Density and lattice parameter a for a set of crystals of space group Fm-3m that contain oxygen

This file holds density and lattice parameter a for 8 crystals of space group Fm-3m that contain oxygen. The values come from PET-MAD-S 1.6 calculations run in UPET. The mean atomic mass is given by the formula of each crystal. It is not a result of the calculations.

```
crystal,density (g/cm³),a (Å),mean atomic mass (u)
Ba2TaBiO6,7.950,8.60,76.1
KZr2BiO6,6.191,8.27,52.7
NaLaHf2O6,7.481,8.17,61.5
KTi2BiO6,6.223,7.77,44.0
Sr2ZrTiO6,5.234,8.05,41.0
Sr2NbAlO6,5.495,7.79,39.1
KHf2BiO6,8.434,8.20,70.1
Ba2ZrSnO6,6.660,8.33,58.1
```

The lattice parameter a is largest for Ba2TaBiO6 and smallest for KTi2BiO6. The values are 8.60 Å and 7.77 Å. The table shows a trend. Where the lattice parameter a is larger, the mean atomic mass is mostly higher.

One exception is KZr2BiO6. It has a larger lattice parameter a than NaLaHf2O6 (8.27 Å against 8.17 Å), but its mean atomic mass is lower (52.7 u against 61.5 u). Series with one element going down a group: KTi2BiO6 7.77 Å, KZr2BiO6 8.27 Å, KHf2BiO6 8.20 Å. The lattice parameter a neither rises nor falls all the way.